Density, mean nearest-neighbour distance and band gap, computed for crystals of space group Fm-3m

Below you'll find the density, mean nearest-neighbour distance and band gap of 10 crystals of space group Fm-3m. Everything was calculated in VASP at the revTPSS level.

```json
[
  {"crystal": "Li2NbBiO6", "density (g/cm³)": 5.1, "mean nearest-neighbour distance (Å)": 2.173, "band gap (eV)": 0.9},
  {"crystal": "Na2NbBiO6", "density (g/cm³)": 5.4, "mean nearest-neighbour distance (Å)": 2.181, "band gap (eV)": 0.8},
  {"crystal": "InPt7", "density (g/cm³)": 19.9, "mean nearest-neighbour distance (Å)": 2.796, "band gap (eV)": 0.0},
  {"crystal": "Sr2CdWO6", "density (g/cm³)": 6.7, "mean nearest-neighbour distance (Å)": 2.152, "band gap (eV)": 2.9},
  {"crystal": "Zn2Ni6C", "density (g/cm³)": 8.8, "mean nearest-neighbour distance (Å)": 2.008, "band gap (eV)": 0.0},
  {"crystal": "Sr2AlBiO6", "density (g/cm³)": 6.6, "mean nearest-neighbour distance (Å)": 2.112, "band gap (eV)": 0.2},
  {"crystal": "Li3Au", "density (g/cm³)": 5.9, "mean nearest-neighbour distance (Å)": 2.708, "band gap (eV)": 0.0},
  {"crystal": "InCu7", "density (g/cm³)": 9.3, "mean nearest-neighbour distance (Å)": 2.607, "band gap (eV)": 0.0},
  {"crystal": "K2NbBiO6", "density (g/cm³)": 5.6, "mean nearest-neighbour distance (Å)": 2.202, "band gap (eV)": 0.5},
  {"crystal": "InPd7", "density (g/cm³)": 11.8, "mean nearest-neighbour distance (Å)": 2.774, "band gap (eV)": 0.0}
]
```

Density and band gap mostly pull in opposite directions in this table. It doesn't hold for Sr2CdWO6 compared with K2NbBiO6. Its density is higher (6.7 g/cm³ against 5.6 g/cm³), yet its band gap, at 2.9 eV, is larger than that of K2NbBiO6, at 0.5 eV. Here's a series where only one element changes down the group: Li2NbBiO6 0.9 eV, Na2NbBiO6 0.8 eV, K2NbBiO6 0.5 eV. Band gap goes down at each step. The density of Sr2CdWO6 is 6.7 g/cm³, that of Sr2AlBiO6 is 6.6 g/cm³, so hardly any difference. Their band gap, though, is 2.9 eV versus 0.2 eV.